The table lists distance to the site's neighbours, density of states near the Fermi level and change in volume per atom for 18 point defects in crystals that contain titanium. All values were calculated with PBEsol in the unnamed plane-wave code.

| crystal | crystal structure | defect | mean distance to neighbours (Å) | DOS within 0.4 eV of the Fermi level (states/eV per atom) | change in volume (%) |
|---|---|---|---|---|---|
| TiAl3 | I4/mmm | 25% V | 2.76 | 0.44 | -1.7 |
| Ti5Sn3 | P6_3/mcm | Al-doped, cell of 32 atoms | 2.82 | 0.90 | -0.9 |
| TiCr2 | cubic Laves | V-doped, cell of 24 atoms | 2.82 | 0.65 | -0.8 |
| Ti | hcp | Cr-doped, cell of 36 atoms | 2.83 | 1.32 | -0.7 |
| ThTiB4 | Cmmm | 3.12% C | 1.85 | 0.30 | -0.7 |
| Ti3Nb2CN4 | Cm | W-doped, cell of 30 atoms | 2.16 | 0.40 | -0.5 |
| HfTiSi2 | Pmn2_1 | Ge-doped, cell of 32 atoms | 2.65 | 0.35 | 0.4 |
| ZrTi3Si8 | Amm2 | 6.25% Ge | 2.53 | 0.29 | 0.8 |
| TiW2MoO8 | Cm | 4.17% N | 1.94 | 0.23 | 0.8 |
| Ti2SiGe | C2/m | 12.5% As | 2.84 | 0.60 | 0.9 |
| Ti2PtIrSi4 | Pm | Hf-doped, cell of 32 atoms | 2.64 | 0.46 | 1.1 |
| Ti3AlC2 | P6_3/mmc | Zr-doped, cell of 48 atoms | 2.18 | 0.32 | 1.1 |
| TiAlCo2 | Heusler | Ir-doped, cell of 32 atoms | 2.56 | 0.56 | 1.4 |
| Hf2Ti3N5 | I4/mmm | S-doped, cell of 50 atoms | 2.38 | 0.39 | 2.0 |
| Ti2CN | R-3m | 14.3% Se | 2.37 | 0.34 | 5.4 |
| TiTaW2 | P2/m | 25% Bi | 3.01 | 0.79 | 6.0 |
| Ti6CN5 | C2/m | Se-doped, cell of 24 atoms | 2.37 | 0.40 | 6.4 |
| Ti2N | rutile | 25% Hf | 2.19 | 0.50 | 6.4 |

Distance to the site's neighbours and density of states near the Fermi level tend to move together. Where the distance to the site's neighbours is larger, the density of states near the Fermi level is mostly higher. One exception is Ge-doped HfTiSi2 compared with Ti2N with 25% Hf. The distance to the site's neighbours of Ge-doped HfTiSi2 is larger (2.65 Å against 2.19 Å). Its density of states near the Fermi level, 0.35 states/eV per atom, is still lower than the 0.50 states/eV per atom of Ti2N with 25% Hf. ZrTi3Si8 with 6.25% Ge and W-doped Ti3Nb2CN4 also break the pattern. ZrTi3Si8 with 6.25% Ge has the larger distance to the site's neighbours, 2.53 Å against 2.16 Å. Yet its density of states near the Fermi level is lower: 0.29 states/eV per atom against 0.40 states/eV per atom.